**Table of electron affinity, ionisation energy and minimum direct gap for films that contain silicon**

The table lists the electron affinity, ionisation energy and minimum direct gap of 6 films that contain silicon. All values were calculated with PBE in GPAW. The structures were relaxed with a different method, r2SCAN, before these calculations.

```json
[
  {"crystal": "K2SiF6(110)", "crystal structure": "Fm-3m", "film": "11.4 Å", "electron affinity (eV)": 1.37, "ionisation energy (eV)": 8.2, "minimum direct gap (eV)": 6.864},
  {"crystal": "SiGe3(11-20)", "crystal structure": "R3m", "film": "4.0 Å, H-capped", "electron affinity (eV)": 2.62, "ionisation energy (eV)": 4.8, "minimum direct gap (eV)": 2.230},
  {"crystal": "SiGe(11-20)", "crystal structure": "P-6m2", "film": "7.8 Å, H-capped", "electron affinity (eV)": 3.25, "ionisation energy (eV)": 4.8, "minimum direct gap (eV)": 2.133},
  {"crystal": "Si3Ge(11-20)", "crystal structure": "R3m", "film": "15.5 Å, H-capped", "electron affinity (eV)": 3.69, "ionisation energy (eV)": 4.5, "minimum direct gap (eV)": 0.827},
  {"crystal": "ZnSiP2(110)", "crystal structure": "I-42d", "film": "3.8 Å", "electron affinity (eV)": 4.32, "ionisation energy (eV)": 5.8, "minimum direct gap (eV)": 1.517},
  {"crystal": "SnSiO4(010)", "crystal structure": "Cmmm", "film": "9.7 Å", "electron affinity (eV)": 5.44, "ionisation energy (eV)": 6.8, "minimum direct gap (eV)": 1.365}
]
```

There is a broad trend in the table. A larger minimum direct gap tends to go with a smaller electron affinity, though not in every case. Not every crystal fits. ZnSiP2(110) has the larger minimum direct gap (1.517 eV, against 0.827 eV for Si3Ge(11-20)) but the larger electron affinity (4.32 eV, against 3.69 eV). At one end of the minimum direct gap column stands K2SiF6(110) with 6.864 eV. At the other end stands Si3Ge(11-20) with 0.827 eV.